For each of 6 crystals that contain chromium, the maximum zone-centre phonon frequency without LO shift and maximum atomic spin moment were calculated with LDA, using VASP, and are entered in the table.

| crystal | structure | max. phonon at Γ, no LO shift (cm⁻¹) | max. spin moment of an atom (μB) |
|---|---|---|---|
| MnCrAl2 | Heusler | 350.30 | 2.15 |
| CrCo2Si | Heusler | 331.12 | 1.93 |
| CrC | rock salt | 500.12 | 0.09 |
| CrCo2Ge | Heusler | 260.02 | 2.01 |
| MnCrGe2 | Heusler | 236.91 | 1.41 |
| MnCrGa2 | Heusler | 268.27 | 2.06 |

No clear trend links the maximum zone-centre phonon frequency without LO shift to the maximum atomic spin moment here. Range of maximum atomic spin moment: from 0.09 μB for CrC up to 2.15 μB for MnCrAl2.